## Results for crystals that contain calcium: formation energy, volume per atom and band gap

Each of the 10 crystals that contain calcium below was calculated with PBE+D3(BJ) in VASP, and the table gives the resulting formation energy, volume per atom and band gap.

```
crystal             formation energy (eV/atom)  volume per atom (Å³)  band gap (eV)
Ca3AsPO8 (R3m)                          -2.645                 12.12           4.37
Ca3As2O8 (R-3m)                         -2.331                 12.76           3.90
Ca2CdSnF8 (P4mm)                        -2.925                 15.07           2.26
Ca4PI5 (I4/mmm)                         -1.691                 38.55           1.98
Ca4AsI5 (I4/mmm)                        -1.693                 39.05           1.91
Ca6As3Br2Cl (P31m)                      -1.640                 30.18           1.83
Ca4SbI5 (I4/mmm)                        -1.639                 40.42           1.74
Ca4BiI5 (I4/mmm)                        -1.595                 40.83           1.67
CaHg2As2 (I4/mmm)                       -0.285                 25.06           0.00
Ca3TaBiO7 (I4mm)                        -2.418                 16.16           0.00
```

Sorting by formation energy roughly sorts by volume per atom as well, in the same direction. One case against the tendency: CaHg2As2 has a formation energy of -0.285 eV/atom and Ca4AsI5 one of -1.693 eV/atom, but the volume per atom of CaHg2As2 (25.06 Å³) is smaller than that of Ca4AsI5 (39.05 Å³).